Calculated density of states near the Fermi level, formation energy and mean nearest-neighbour distance for crystals of space group P3m1

For 9 crystals of space group P3m1, we calculated the density of states near the Fermi level, formation energy and mean nearest-neighbour distance with r2SCAN, using VASP, and collect the results here. No calculation is needed for the mean atomic mass, which the formula fixes.

<table>
<tr><th>crystal</th><th>DOS within 0.2 eV of the Fermi level (states/eV per atom)</th><th>formation energy (eV/atom)</th><th>mean atomic mass (u)</th><th>mean nearest-neighbour distance (Å)</th></tr>
<tr><td>Ti2AlCu</td><td>0.54</td><td>-0.093</td><td>46.6</td><td>2.6700</td></tr>
<tr><td>Cu2TeS</td><td>0.72</td><td>-0.147</td><td>71.7</td><td>2.3315</td></tr>
<tr><td>HfTaVN3</td><td>0.57</td><td>-1.367</td><td>75.4</td><td>2.1611</td></tr>
<tr><td>TaNbWC3</td><td>0.40</td><td>-0.398</td><td>82.3</td><td>2.2058</td></tr>
<tr><td>ZnCuTe2</td><td>0.49</td><td>-0.283</td><td>96.0</td><td>2.5752</td></tr>
<tr><td>In3Sb2N</td><td>0.21</td><td>0.148</td><td>100.3</td><td>2.5073</td></tr>
<tr><td>In5Ni2Ag2Bi</td><td>0.46</td><td>-0.002</td><td>111.6</td><td>2.7669</td></tr>
<tr><td>InAgAu2Sb</td><td>0.37</td><td>-0.053</td><td>147.7</td><td>2.8159</td></tr>
<tr><td>CuAuBiSb</td><td>0.39</td><td>0.021</td><td>147.8</td><td>2.7140</td></tr>
</table>

Of all entries, Cu2TeS has the highest density of states near the Fermi level, at 0.72 states/eV per atom, and In3Sb2N the lowest, at 0.21 states/eV per atom. As the mean atomic mass rises, the density of states near the Fermi level mostly drops, though not in every case. CuAuBiSb runs against this trend: its mean atomic mass is higher than that of In3Sb2N (147.8 u against 100.3 u), yet its density of states near the Fermi level, at 0.39 states/eV per atom, is higher than the 0.21 states/eV per atom of In3Sb2N.